We calculated the degree of spin polarisation near the Fermi level and density of states near the Fermi level of 11 crystals that contain iron with LAK, using VASP. The table collects the results. All structures were first relaxed with PBEsol. The calculations here then started from them. Mean atomic mass is given for reference. It is determined by the formula, not computed.

```
crystal             degree of spin polarisation (%)  DOS within 0.2 eV of the Fermi level (states/eV per atom)  mean atomic mass (u)
InFe2P (P2_1)                                 15.45                                                       0.40                    64
FePd (R-3m)                                   68.40                                                       0.73                    81
GaFe4Os2Sn (Amm2)                             22.02                                                       0.42                    99
MnFeB2 (P2_1/m)                                3.26                                                       0.39                    33
AlFe2Co (P4/mmm)                              64.35                                                       0.78                    49
Fe2Si (P6_3/mmc)                              62.77                                                       0.69                    47
FeO (rock salt)                               99.98                                                       0.57                    36
Fe2O3 (R-3c)                                  33.55                                                       0.80                    32
FePt (CsCl type)                              74.27                                                       1.13                   125
In8CdFe (C222)                                19.06                                                       0.43                   109
Fe2CoNi2Pd3 (Amm2)                            48.91                                                       0.43                    76
```

Crystals with a higher degree of spin polarisation near the Fermi level mostly have a higher density of states near the Fermi level too. Fe2O3 and FeO are one counterexample. The degree of spin polarisation near the Fermi level of FeO (99.98 %) is higher than that of Fe2O3 (33.55 %), but the density of states near the Fermi level of FeO (0.57 states/eV per atom) is lower than that of Fe2O3 (0.80 states/eV per atom). The degree of spin polarisation near the Fermi level ranges from 3.26 % for MnFeB2 up to 99.98 % for FeO.